The table lists work function and mean nearest-neighbour distance for 8 films with (110) faces that contain sulfur, calculated with r2SCAN in the unnamed plane-wave code.

```
crystal          crystal structure                     film  work function (eV)  mean nearest-neighbour distance (Å)
W3SO5(110)                       –   10 Å, S at the surface                4.91                                2.001
Pd4As4Se3S(110)                  –    9 Å, S at the surface                5.24                                2.380
MgHgS2(110)                 P4/mmm                   10.9 Å                5.02                                2.623
PtS2(110)                     Pa-3                   10.3 Å                5.68                                2.272
Sc6As2S(110)                  C2/m                   14.1 Å                3.42                                2.623
ThS(110)                 rock salt                    6.0 Å                3.04                                2.801
CoMo2S4(110)                  C2/m                    9.2 Å                4.90                                2.288
CeS(110)                         –  10 Å, Ce at the surface                2.35                                2.801
```

Crystals with a larger work function mostly have a smaller mean nearest-neighbour distance. An exception: Pd4As4Se3S(110) has a larger work function than W3SO5(110) (5.24 eV, 4.91 eV), while its mean nearest-neighbour distance of 2.380 Å is larger than the 2.001 Å of W3SO5(110). Work function is largest for PtS2(110), at 5.68 eV, and smallest for CeS(110), at 2.35 eV.